The following 6 crystals of space group P321 are shown with mean nearest-neighbour distance, density and density of states near the Fermi level. The calculations used PBEsol and were run in VASP 6.6.1. Unlike the other values, the mean atomic mass follows directly from the formula.

```
crystal  mean nearest-neighbour distance (Å)  mean atomic mass (u)  density (g/cm³)  DOS within 0.2 eV of the Fermi level (states/eV per atom)
LiAu2H6                                1.823                  45.2             8.23                                                       0.11
LiAg2F6                                1.975                  37.4             4.70                                                       0.45
LiAg2O6                                1.927                  35.4             5.69                                                       0.81
LiIn2H6                                1.912                  27.0             3.88                                                       0.15
LiAg2H6                                1.823                  25.4             4.76                                                       0.12
LiCu2H6                                1.700                  15.6             3.73                                                       0.12
```

- Of these crystals, LiAu2H6 has the highest density, at 8.23 g/cm³. LiCu2H6 has the lowest density, at 3.73 g/cm³.
- Crystals with a higher density mostly have a higher mean atomic mass too.
- This does not hold for LiAg2O6 and LiAg2F6. LiAg2O6 has the higher density of the two, 5.69 g/cm³ against 4.70 g/cm³. Its mean atomic mass of 35.4 u is lower than the 37.4 u of LiAg2F6.
- LiAg2F6 is less dense than LiAg2O6, although its atoms are heavier. The reason is the room they take. The volume per atom is 13.2 Å³ for LiAg2F6, against 10.3 Å³ for LiAg2O6. Density is mean atomic mass over volume per atom.